# Mean nearest-neighbour distance, formation energy and density for a set of crystals of space group R-3m

For 11 crystals of space group R-3m, the table gives mean nearest-neighbour distance, formation energy and density. The values come from PBEsol calculations that I run in Quantum ESPRESSO 7.5. I include the mean atomic mass for comparison, but it comes straight from the formula, not from the calculations.

| crystal | mean nearest-neighbour distance (Å) | mean atomic mass (u) | formation energy (eV/atom) | density (g/cm³) |
|---|---|---|---|---|
| CaLiMg3B3N6 | 1.6819 | 16.89 | −0.9530 | 2.659 |
| ScAlGeO | 2.1158 | 40.14 | −1.5038 | 4.176 |
| Al4Cd | 2.8415 | 44.07 | 0.0525 | 4.211 |
| Mg3Zn2O5 | 2.1113 | 28.37 | −2.2170 | 4.959 |
| Y2CF | 2.4633 | 52.21 | −1.6103 | 5.517 |
| LaMg2Ni9 | 2.4841 | 59.65 | −0.2198 | 7.514 |
| LiAl2CuPd4 | 2.5778 | 68.77 | −0.7214 | 8.581 |
| Li3PdOs3O8 | 2.0786 | 55.06 | −0.9201 | 8.953 |
| NiCu | 2.4697 | 61.12 | 0.0126 | 9.448 |
| TiTa2C2 | 2.1515 | 86.76 | −0.8077 | 11.863 |
| TaMo | 2.7430 | 138.45 | −0.1172 | 14.114 |

Crystals with a larger mean nearest-neighbour distance mostly have a higher formation energy as well, though not without exception. Y2CF and Li3PdOs3O8 go against this: Y2CF has the larger mean nearest-neighbour distance (2.4633 Å against 2.0786 Å), yet its formation energy is lower, −1.6103 eV/atom against −0.9201 eV/atom.